In this example, 8 films that contain phosphorus are compared. Their ionisation energy and band gap were calculated with PBEsol, using Quantum ESPRESSO.

| crystal | crystal structure | film | ionisation energy (eV) | band gap (eV) |
|---|---|---|---|---|
| Be3Si3AsP5(11-20) | – | 11 Å, As at the surface | 5.19 | 0.17 |
| In3SbPN(11-20) | P3m1 | 8.1 Å | 4.63 | 0.19 |
| In2PN(11-20) | R3m | 5.7 Å | 5.03 | 0.42 |
| Ba2TlPCl2(11-20) | P-6m2 | 8.9 Å | 2.88 | 0.50 |
| GaTlAsP(11-20) | P3m1 | 8.2 Å | 5.08 | 0.95 |
| Ga3In2As4P(11-20) | R3m | 4.1 Å | 5.27 | 1.57 |
| AlGa4P5(100) | I-4m2 | 3.9 Å | 5.69 | 1.86 |
| GaPO4(100) | I-4 | 4.9 Å | 8.22 | 3.07 |

The band gap ranges from 0.17 eV for Be3Si3AsP5(11-20) to 3.07 eV for GaPO4(100). In general, the ionisation energy tends to be higher where the band gap is larger. This is a tendency, not a strict rule.

An exception to this tendency is formed by Ba2TlPCl2(11-20) and Be3Si3AsP5(11-20). The band gap of Ba2TlPCl2(11-20) is larger (0.50 eV against 0.17 eV), yet its ionisation energy (2.88 eV) is lower than that of Be3Si3AsP5(11-20) (5.19 eV). The table can be split into the 4 crystals that contain gallium and the rest. The mean band gap is 1.86 eV for the first group and 0.32 eV for the second.